## Calculated extinction coefficient at 193 nm, median optical transition energy and refractive index at 193 nm for crystals of three elements

This table covers 10 crystals of three elements. Listed are extinction coefficient at 193 nm, median optical transition energy and refractive index at 193 nm, calculated at the r2SCAN (shifted to the G0W0@r2SCAN gap) level with VASP. Unlike the other columns, mean atomic mass follows from the formula alone.

```
crystal  structure  extinction coefficient at 193 nm  median optical transition energy (eV)  mean atomic mass (u)  refractive index at 193 nm
Mn3MoO6        R-3                              0.89                                   1.50                  35.7                         2.2
Li3TaO4      I-43m                              0.00                                  12.07                  33.2                         2.2
MgGeP2       I-42d                              2.59                                   5.24                  39.7                         2.0
Si5SnN8         Pm                              0.20                                  11.64                  26.5                         2.4
Li3NbO4      I-43m                              0.03                                  11.08                  22.2                         2.6
W3MoO12       I4mm                              1.21                                   5.37                  52.5                         1.2
MgAs2P2     P2_1/c                              2.67                                   4.87                  47.2                         2.2
CaWO4       I4_1/a                              0.01                                  10.91                  48.0                         2.6
MgAs3P          Pc                              2.71                                   4.58                  56.0                         1.9
Mn3TeO6        R-3                              0.32                                  10.40                  38.8                         2.2
```

Crystals with a higher refractive index at 193 nm mostly have a lower extinction coefficient at 193 nm. An exception: Si5SnN8 has a refractive index at 193 nm of 2.4 against 2.2 for Li3TaO4, so the higher value, but an extinction coefficient at 193 nm of 0.20 against 0.00, which is higher. Another exception: MgAs2P2 has a higher refractive index at 193 nm than W3MoO12 (2.2 versus 1.2), while its extinction coefficient at 193 nm is higher (2.67 versus 1.21).